Calculated values: Young's modulus, longitudinal speed of sound and Poisson's ratio of crystals that contain oxygen

Calculation setup: AM05+U, code VASP. The table gives Young's modulus, longitudinal speed of sound and Poisson's ratio for 8 crystals that contain oxygen.

```
crystal	Young's modulus (GPa)	longitudinal speed of sound (km/s)	Poisson's ratio
GaInCu2O4 (P-3m1)	112	5.542	0.3660
ScGaCu2O4 (P-3m1)	129	6.264	0.3540
SnO2 (P4_2/mnm)	234	6.795	0.2997
TiO2 (P4_2/mnm)	281	9.399	0.2838
GeO2 (P4_2/mnm)	331	8.244	0.2651
BaSrTiSnO6 (F-43m)	251	6.955	0.2452
Sr3NiO4 (Pm-3m)	153	5.899	0.2424
SiO2 (P4_2/mnm)	513	11.652	0.2061
```

Young's modulus ranges from 112 GPa for GaInCu2O4 to 513 GPa for SiO2. Crystals with a higher Young's modulus tend to have a higher longitudinal speed of sound as well, though not without exceptions. Compare GeO2 with TiO2: Young's modulus 331 GPa against 281 GPa, so GeO2 has the higher Young's modulus. Its longitudinal speed of sound, 8.244 km/s, is still lower than the 9.399 km/s of TiO2. In the series SiO2 513 GPa, GeO2 331 GPa, SnO2 234 GPa, only one element changes, down a group, and Young's modulus decreases each time.

These results don't establish that all the crystals can be made. A few exist only on paper.